**Computed Drude plasma energy, mean nearest-neighbour distance and product of resistivity and mean free path of crystals of three elements**

Using VASP and PBE, we determined the Drude plasma energy, mean nearest-neighbour distance and product of resistivity and mean free path of 8 crystals of three elements. The table summarizes these results.

| crystal | Drude plasma energy (eV) | mean nearest-neighbour distance (Å) | resistivity × mean free path (×10⁻¹⁶ Ω m²) |
|---|---|---|---|
| Nb3CN2 (Immm) | 7.000 | 2.187 | 7.27 |
| CoNiB2 (P4/mmm) | 6.168 | 2.150 | 7.53 |
| MnInNi2 (Heusler) | 6.080 | 2.625 | 7.86 |
| CoNi2Pd (P-6m2) | 5.935 | 2.490 | 6.37 |
| Fe2NiPt (P3m1) | 5.815 | 2.560 | 7.65 |
| NiPtRu2 (P-6m2) | 5.612 | 2.595 | 6.77 |
| CaCuS2 (P4/mmm) | 4.354 | 2.480 | 20.52 |
| Mn3InC (Pm-3m) | 2.386 | 2.135 | 13.27 |

The values gave no indication of a clear link between the mean nearest-neighbour distance and the product of resistivity and mean free path. The mean nearest-neighbour distance ranged from 2.135 Å for Mn3InC to 2.625 Å for MnInNi2. The crystals CoNi2Pd and CaCuS2 had nearly the same mean nearest-neighbour distance (2.490 Å and 2.480 Å) but clearly different values of product of resistivity and mean free path (6.37 ×10⁻¹⁶ Ω m² and 20.52 ×10⁻¹⁶ Ω m²).